**Table of Fermi velocities for crystals that contain cobalt**

The following 12 crystals that contain cobalt are shown with Fermi velocities. The calculations used PBE and were run in CP2K. The mean atomic mass needs no calculation. The formula alone fixes it. Not all of these crystals may be possible to make. The calculations do not show this. Some are known only on paper.

```
crystal    structure  mean Fermi velocity (×10⁵ m/s)  mean atomic mass (u)
CoB             Cmcm                             3.2                 34.87
CdCoO2           R3m                             1.5                 50.84
TiCo         WC type                             2.2                 53.40
Co2Cu         P4/mmm                             2.5                 60.47
MnGaCo2      Heusler                             2.0                 60.63
AlCoAg          P3m1                             3.3                 64.59
Co3Ag     Cu3Au type                             3.1                 71.17
Co2Ag      CdI2 type                             4.3                 75.25
AlCoRuSn        P4mm                             4.9                 76.42
TaAlCoNi        P4mm                             3.5                 81.39
CoPtSeO          R3m                             3.2                 87.25
ZrInCoAu        P4mm                             3.6                115.49
```

The Fermi velocity ranges from 1.5 ×10⁵ m/s for CdCoO2 to 4.9 ×10⁵ m/s for AlCoRuSn. Where the mean atomic mass is higher, the Fermi velocity is mostly higher as well. Compare MnGaCo2 and CoB. The mean atomic mass is higher for MnGaCo2 (60.63 u) than for CoB (34.87 u). The Fermi velocity is lower for MnGaCo2 (2.0 ×10⁵ m/s) than for CoB (3.2 ×10⁵ m/s). The 3 crystals that contain aluminium have a mean Fermi velocity of 3.9 ×10⁵ m/s. The rest average 2.8 ×10⁵ m/s.